For 15 films with (110) faces, the minimum direct gap and electron affinity were calculated with r2SCAN, using GPAW 26.7.0, and are collected in the table. The calculations were performed on structures relaxed in advance with PBE.

| crystal | crystal structure | film | minimum direct gap (eV) | electron affinity (eV) |
|---|---|---|---|---|
| KBH4(110) | F-43m | 9.4 Å | 6.1 | 0.7 |
| NaCl(110) | rock salt | 10.0 Å | 5.0 | 1.5 |
| CsI(110) | CsCl type | 6.6 Å | 4.2 | 1.1 |
| BeS(110) | zinc blende | 5.2 Å | 3.0 | 4.1 |
| SiC(110) | zinc blende | 10.8 Å, H-capped | 2.3 | 3.1 |
| GaCuTe2(110) | I-42d | 4.3 Å | 1.6 | 3.8 |
| GaAs(110) | zinc blende | 8.1 Å | 1.5 | 3.9 |
| ScAl2GaN4(110) | P4mm | 4.3 Å | 1.4 | 2.9 |
| SiGe(110) | zinc blende | 9.9 Å, H-capped | 1.3 | 3.3 |
| InP(110) | zinc blende | 12.6 Å | 1.3 | 4.1 |
| Si(110) | Ia-3 | 7.1 Å, H-capped | 1.3 | 3.5 |
| SiGeSn2(110) | C2/m | 12.2 Å, H-capped | 1.1 | 3.8 |
| Ga5Sb2As3(110) | – | 10 Å, Sb at the surface | 1.0 | 4.1 |
| TiSnSe4(110) | Imma | 5.3 Å | 0.8 | 5.2 |
| GeSn(110) | zinc blende | 11.0 Å, H-capped | 0.6 | 4.0 |

The largest minimum direct gap in the table is found for KBH4(110) (6.1 eV), the smallest for GeSn(110) (0.6 eV). Crystals with a larger electron affinity mostly have a smaller minimum direct gap. One exception is given by BeS(110) and SiGe(110), with values of electron affinity of 4.1 eV and 3.3 eV and values of minimum direct gap of 3.0 eV and 1.3 eV. Here the crystal with the larger electron affinity, BeS(110), has the larger minimum direct gap. Against the tendency as well, a minimum direct gap of 1.5 eV is computed for GaAs(110), which is larger than the 1.3 eV of Si(110), although the electron affinity of GaAs(110) (3.9 eV) is larger than that of Si(110) (3.5 eV).